Elastic constant C11 and basal-plane Drude plasma energy for a set of crystals that contain tantalum

The table below gives calculated values of the elastic constant C11 and basal-plane Drude plasma energy for 11 crystals that contain tantalum. All calculations used PBEsol as implemented in the unnamed plane-wave code.

| crystal | structure | C11 (GPa) | basal-plane Drude plasma energy (eV) |
|---|---|---|---|
| TaVWC2 | R3m | 508 | 5.1 |
| TaAlCoPt | P4mm | 371 | 4.7 |
| TaNb2MoC2 | P3m1 | 465 | 3.9 |
| Ta2Ni | I4/mcm | 350 | 3.7 |
| TaWGe | I4mm | 311 | 5.2 |
| ZrTaVN3 | P-6 | 477 | 2.9 |
| TiTa3Ru2 | P4/mmm | 283 | 4.1 |
| TaNb2WC2 | P3m1 | 480 | 4.2 |
| Ta2NbC3 | I4/mmm | 643 | 8.0 |
| TiTa2Ru3 | P-3m1 | 344 | 5.0 |
| TaAlCoRh | P4mm | 362 | 5.2 |

Ta2NbC3 shows the highest elastic constant C11 in the set, 643 GPa, and TiTa3Ru2 the lowest, 283 GPa. For these crystals, knowing the basal-plane Drude plasma energy gives little indication of the elastic constant C11. Similar basal-plane Drude plasma energies do not guarantee similar elastic constants C11: TaVWC2 and TiTa2Ru3 have basal-plane Drude plasma energies of 5.1 eV and 5.0 eV but elastic constants C11 of 508 GPa and 344 GPa. Of the crystals in the table, 4 contain carbon. Their mean elastic constant C11 is 524 GPa, whereas that of the others is 357 GPa.